### Calculated values of density of states near the Fermi level and mean nearest-neighbour distance, films with (001) faces that contain palladium

Below are the density of states near the Fermi level and mean nearest-neighbour distance of 10 films with (001) faces that contain palladium. All values come from PBEsol calculations run in the unnamed plane-wave code.

| crystal | crystal structure | film | DOS within 0.2 eV of the Fermi level (states/eV per atom) | mean nearest-neighbour distance (Å) |
|---|---|---|---|---|
| V8Pd5Pt5(001) | – | 7 Å, Pt at the surface | 1.1 | 2.5225 |
| NiPd2RuGe2(001) | P-4m2 | 6.4 Å | 1.2 | 2.5294 |
| AlInPd16(001) | – | 8 Å, In at the surface | 1.2 | 2.6860 |
| V4Pd5(001) | I4/mmm | 5.5 Å | 1.3 | 2.5380 |
| Pd(001) | fcc | 7.8 Å | 2.1 | 2.7164 |
| PdSi(001) | – | 12 Å, Si at the surface | 0.4 | 2.4183 |
| ThPd(001) | Pnma | 14.5 Å | 1.0 | 2.8908 |
| Ni3PdSi4(001) | – | 11 Å, Pd at the surface | 0.3 | 2.2754 |
| NiPdGe(001) | P4/nmm | 18.6 Å | 0.2 | 2.4052 |
| V8Ag5Pd5(001) | – | 7 Å, Ag at the surface | 0.9 | 2.5004 |

In general, a larger mean nearest-neighbour distance goes with a higher density of states near the Fermi level in this table. The tendency does not hold for ThPd(001) and V4Pd5(001). Although ThPd(001) has a larger mean nearest-neighbour distance (2.8908 Å against 2.5380 Å), its density of states near the Fermi level is lower (1.0 states/eV per atom against 1.3 states/eV per atom). Of the crystals in the table, ThPd(001) has the largest mean nearest-neighbour distance, at 2.8908 Å, and Ni3PdSi4(001) has the smallest mean nearest-neighbour distance, at 2.2754 Å.